## Calculated minimum direct gaps of crystals of space group R-3

This section reports the minimum direct gaps of 9 crystals of space group R-3. The values were computed at the HSE06@PBE level using GPAW. The crystal structures had been relaxed with r2SCAN before these calculations. The column of mean atomic masses is derived from the formula, not from the calculations.

```
crystal	mean atomic mass (u)	minimum direct gap (eV)
Ga2S3	47.1	1.6
LiBiO3	52.8	2.9
ZnSnO3	46.4	3.4
MgAg2C2O6	32.7	3.5
RbBiF6	51.1	5.5
MgSnB2O6	26.1	5.9
Na2MgC2O6	17.3	6.8
CsSbF6	46.1	7.9
KAsF6	28.5	8.1
```

The minimum direct gap ranges from 1.6 eV for Ga2S3 to 8.1 eV for KAsF6. A higher mean atomic mass usually goes together with a smaller minimum direct gap in this table. The tendency does not hold for RbBiF6 and ZnSnO3: RbBiF6 has the higher mean atomic mass, 51.1 u against 46.4 u, but a larger minimum direct gap, 5.5 eV against 3.4 eV. CsSbF6 and MgSnB2O6 likewise do not follow the tendency. With 46.1 u, CsSbF6 has a higher mean atomic mass than MgSnB2O6, which reaches 26.1 u. The minimum direct gap of CsSbF6 is nonetheless larger, at 7.9 eV against 5.9 eV. A mean minimum direct gap of 7.2 eV is found for the 3 crystals that contain fluorine. The rest of the table gives a mean of 4.0 eV.

These calculations say nothing about whether every crystal listed can be made. Some of the crystals exist only on paper.